# Computed distance to the site's neighbours and change in volume per atom across point defects in crystals that contain lanthanum

What follows is a table of distance to the site's neighbours and change in volume per atom for 9 point defects in crystals that contain lanthanum, computed with PET-OMAD-S in UPET.

| crystal | crystal structure | defect | mean distance to neighbours (Å) | change in volume (%) |
|---|---|---|---|---|
| LaC2 | I4/mmm | N-doped, cell of 24 atoms | 1.26 | -0.6 |
| La2Al3In | Pmm2 | 8.33% Zn | 2.69 | -0.3 |
| LaRhAs | I4_1md | 10% Si | 2.26 | -0.2 |
| LaIr2As2 | P4/nmm | Ga-doped, cell of 30 atoms | 2.56 | 0.2 |
| LaIr2 | cubic Laves | Ba-doped, cell of 24 atoms | 3.25 | 0.6 |
| La2Al6AgAu | P4mm | In-doped, cell of 30 atoms | 2.76 | 1.2 |
| La3Al11 | Immm | Sn-doped, cell of 28 atoms | 3.12 | 1.3 |
| LaPd2Sb2 | P4/nmm | 25% Pb | 2.76 | 1.7 |
| LaTi3Si4 | Pm | 12.5% Sb | 2.83 | 2.7 |

There is a tendency for distance to the site's neighbours and change in volume per atom to rise together: where the distance to the site's neighbours is larger, the change in volume per atom is usually larger too. Not every crystal follows the trend. For Ba-doped LaIr2 the distance to the site's neighbours is 3.25 Å, larger than the 2.76 Å of LaPd2Sb2 with 25% Pb, and still its change in volume per atom (0.6 %) is smaller than that of LaPd2Sb2 with 25% Pb (1.7 %).